## Computed mean nearest-neighbour distance and formation energy of crystals of three elements

Calculated values of mean nearest-neighbour distance and formation energy follow for 17 crystals of three elements. Method: PBE. Program: VASP 6.6.1.

<table>
<tr><th>crystal</th><th>mean nearest-neighbour distance (Å)</th><th>formation energy (eV/atom)</th></tr>
<tr><td>LiTaO3 (C2/c)</td><td>1.97</td><td>-2.684</td></tr>
<tr><td>NbInO4 (P2/c)</td><td>1.97</td><td>-2.267</td></tr>
<tr><td>BaSnO2 (R3m)</td><td>2.28</td><td>-1.811</td></tr>
<tr><td>K4Bi2O5 (Amm2)</td><td>2.32</td><td>-1.284</td></tr>
<tr><td>Ta2Nb3N5 (C2)</td><td>2.23</td><td>-1.168</td></tr>
<tr><td>Ta5V3N8 (Fmm2)</td><td>2.16</td><td>-1.123</td></tr>
<tr><td>ZrWN2 (Imm2)</td><td>2.20</td><td>-0.952</td></tr>
<tr><td>Al3CuRh (P-3m1)</td><td>2.49</td><td>-0.585</td></tr>
<tr><td>Al3As2P (Cm)</td><td>2.42</td><td>-0.530</td></tr>
<tr><td>Ni2SiGe (P2_1/c)</td><td>2.32</td><td>-0.400</td></tr>
<tr><td>In2Pt8Sb (P4/mmm)</td><td>2.79</td><td>-0.351</td></tr>
<tr><td>Ni2SiGe (Pm)</td><td>2.37</td><td>-0.323</td></tr>
<tr><td>ZnPb2Te3 (P-3m1)</td><td>3.10</td><td>-0.294</td></tr>
<tr><td>Hg5Te4S (R3m)</td><td>2.79</td><td>-0.133</td></tr>
<tr><td>Mg6InSn (P4/mmm)</td><td>3.17</td><td>-0.110</td></tr>
<tr><td>AlCuAg2 (Pmm2)</td><td>2.74</td><td>-0.049</td></tr>
<tr><td>Co10NiAg (P3m1)</td><td>2.46</td><td>0.098</td></tr>
</table>

- Sorting by mean nearest-neighbour distance roughly sorts by formation energy too. A larger mean nearest-neighbour distance mostly means a higher formation energy.
- ZnPb2Te3 and Co10NiAg do not fit. With 3.10 Å against 2.46 Å, ZnPb2Te3 has the larger mean nearest-neighbour distance. Its formation energy, -0.294 eV/atom, is nonetheless lower than that of Co10NiAg, 0.098 eV/atom.
- With 2.28 Å and 2.32 Å, BaSnO2 and Ni2SiGe (P2_1/c) match in mean nearest-neighbour distance. In formation energy they differ, at -1.811 eV/atom and -0.400 eV/atom.